## Table of densities: crystals that contain carbon

For 14 crystals that contain carbon, densities were calculated with PBE, using the unnamed plane-wave code. The table gives the results. The formula alone gives the mean atomic mass. It is not an output of the calculations.

<table>
<tr><th>crystal</th><th>mean atomic mass (u)</th><th>density (g/cm³)</th></tr>
<tr><td>HfTaCN (P3m1)</td><td>96</td><td>13.462</td></tr>
<tr><td>Hf3TiCN3 (R3m)</td><td>80</td><td>11.535</td></tr>
<tr><td>HfC (R3m)</td><td>95</td><td>9.944</td></tr>
<tr><td>Nb2CN (Imm2)</td><td>53</td><td>7.821</td></tr>
<tr><td>Cr2MoCN2 (Amm2)</td><td>40</td><td>7.493</td></tr>
<tr><td>ZrNbCN (P4/mmm)</td><td>53</td><td>7.391</td></tr>
<tr><td>LaYNi2C4 (Pmm2)</td><td>49</td><td>6.198</td></tr>
<tr><td>La2C3 (I-43d)</td><td>63</td><td>6.072</td></tr>
<tr><td>SiGe2Sn3C2 (Cmm2)</td><td>69</td><td>5.634</td></tr>
<tr><td>MoSiC2 (R3m)</td><td>37</td><td>5.243</td></tr>
<tr><td>HfSi4C5 (R3m)</td><td>35</td><td>5.048</td></tr>
<tr><td>Ti3C2F (P-4m2)</td><td>31</td><td>4.417</td></tr>
<tr><td>Si2SnC (Pmn2_1)</td><td>47</td><td>4.267</td></tr>
<tr><td>Si4GeC3O16 (C2)</td><td>20</td><td>2.823</td></tr>
</table>

The density ranges from 2.823 g/cm³ for Si4GeC3O16 to 13.462 g/cm³ for HfTaCN. Sorting by density brings out a trend. A higher density generally means a higher mean atomic mass. Against the trend, Cr2MoCN2 has a higher density than SiGe2Sn3C2, 7.493 g/cm³ against 5.634 g/cm³, and a mean atomic mass that is lower, 40 u against 69 u. More room per atom explains why SiGe2Sn3C2 falls below Cr2MoCN2 in density. The volume per atom is 20.39 Å³ for SiGe2Sn3C2 and 8.86 Å³ for Cr2MoCN2. With density equal to mean atomic mass over volume per atom, this outweighs the heavier atoms of SiGe2Sn3C2. The same break shows for MoSiC2 against Si2SnC. With the higher density, 5.243 g/cm³ against 4.267 g/cm³, MoSiC2 still has a mean atomic mass that is lower, 37 u against 47 u. Volume per atom decides it. For Si2SnC it is 18.18 Å³, for MoSiC2 only 11.72 Å³. Because density is mean atomic mass over volume per atom, Si2SnC ends up less dense than MoSiC2 in spite of its heavier atoms. Mean density: 9.997 g/cm³ for the 4 crystals that contain hafnium, 5.736 g/cm³ for the others.